Ionisation energy, minimum direct gap and electron affinity of single layers

We calculated the ionisation energy, minimum direct gap and electron affinity of 7 single layers with RPBE. The calculations used GPAW. The table gives the results.

| crystal | ionisation energy (eV) | minimum direct gap (eV) | electron affinity (eV) |
|---|---|---|---|
| MoTe2 | 4.80 | 1.02 | 3.78 |
| InTe | 5.33 | 1.26 | 4.12 |
| BN | 5.73 | 4.69 | 1.17 |
| TiS2 | 5.83 | 0.50 | 5.64 |
| HfSeS | 5.84 | 1.71 | 4.85 |
| Hf2SeS3 | 6.06 | 1.15 | 4.98 |
| GaClO | 8.04 | 1.48 | 6.74 |

The ionisation energy largely follows the electron affinity. Crystals with a larger electron affinity mostly show a higher ionisation energy. An exception is MoTe2. Its electron affinity of 3.78 eV is larger than the 1.17 eV of BN. Its ionisation energy of 4.80 eV is lower than the 5.73 eV of BN. For ionisation energy, GaClO stands at the top with 8.04 eV. MoTe2 stands at the bottom with 4.80 eV.